Computed net spin moments per atom of crystals that contain iron

I ran r2SCAN calculations in VASP for 21 crystals that contain iron, and the table gives their net spin moments per atom. Before these calculations, I relaxed the crystal structures with PBEsol. The mean atomic mass is fixed by the formula of each crystal, so it is not an output of the calculations.

| crystal | structure | mean atomic mass (u) | net moment per atom (μB) |
|---|---|---|---|
| Fe5Co4Pd | P4/m | 62 | 2.3 |
| FeNiPt2 | Cmmm | 126 | 0.0 |
| Fe2As2O7 | C2/m | 34 | 0.7 |
| Ba2FeSnO6 | P4/mmm | 55 | 0.4 |
| Mn3Cd2Fe3 | P-6m2 | 70 | 2.2 |
| TiFe2PbO6 | R3 | 46 | 0.0 |
| Fe3Rh3SiGe2 | P-6 | 72 | 1.0 |
| FeAg2SnS4 | Fmm2 | 65 | 0.0 |
| Ti2MnFeO6 | R3 | 30 | 0.9 |
| Fe2P2O7 | C2/m | 26 | 0.7 |
| MnFeB2 | Pmc2_1 | 33 | 1.0 |
| GaFe6Sn | P4/mmm | 65 | 1.8 |
| FeO | R-3m | 36 | 0.0 |
| ZrFe2Ge2 | I4/mmm | 70 | 1.0 |
| YFeNi3Cu | P-6m2 | 64 | 0.6 |
| Fe2B | I4/mcm | 41 | 1.5 |
| AlFeBi2O6 | C2/m | 60 | 0.2 |
| Sr2FeBiO6 | Fm-3m | 54 | 0.3 |
| Fe2PtRu | P4/mmm | 102 | 0.0 |
| LaAl2FeO6 | Fm-3m | 34 | 0.5 |
| FePdPb4 | I422 | 165 | 0.5 |

I see no clear connection between the net spin moment per atom and the mean atomic mass of these crystals. The 3 crystals that contain manganese have a mean net spin moment per atom of 1.4 μB, the others a mean of 0.6 μB.